# Table of densities of states near the Fermi level: crystals that contain silicon

Calculated values of densities of states near the Fermi level follow for 18 crystals that contain silicon. Method: revPBE. Program: Quantum ESPRESSO 7.5. Before these calculations, each structure was relaxed using PBEsol. The column of mean atomic mass needs no calculation, only the formula. Some of these crystals exist only on paper. Calculations of this sort do not show whether they can all be made.

\begin{tabular}{lrrr}
\hline
crystal & structure & DOS within 0.2 eV of the Fermi level (states/eV per atom) & mean atomic mass (u) \\
\hline
CoPt5Si2Ge & Amm2 & 0.51 & 129 \\
PtSi & Pnma & 0.22 & 112 \\
HfCoSi & half-Heusler & 1.36 & 89 \\
Co2Pt2Si3Ge & Pm & 0.18 & 83 \\
Ni3PtSiGe & P3m1 & 0.55 & 79 \\
CoNiPt2Si4 & Pm & 0.25 & 78 \\
CoRu5Si2Ge & Amm2 & 0.82 & 77 \\
HfNb2Si3 & Cmmm & 0.49 & 75 \\
SiSn & NiAs type & 0.50 & 73 \\
Zr2TiTaSi4 & Pmm2 & 0.43 & 65 \\
Co2Pd2Si3Ge & Pm & 0.31 & 61 \\
HfTi2Si3 & Cmmm & 0.52 & 60 \\
TaSiC2 & Pmm2 & 0.34 & 58 \\
CoNi5Si2Ge & Amm2 & 0.52 & 53 \\
NbSi2 & P6\_222 & 0.36 & 50 \\
TiSi2 & Cmcm & 0.26 & 35 \\
TiSi2 & P6\_222 & 0.42 & 35 \\
GeSiC2 & Pmm2 & 0.25 & 31 \\
\hline
\end{tabular}

- The density of states near the Fermi level ranges from 0.18 states/eV per atom for Co2Pt2Si3Ge to 1.36 states/eV per atom for HfCoSi.
- Knowing the mean atomic mass of a crystal in this table says little about its density of states near the Fermi level.
- Taking the 3 crystals that contain hafnium, the density of states near the Fermi level averages 0.79 states/eV per atom, against 0.39 states/eV per atom for the remainder.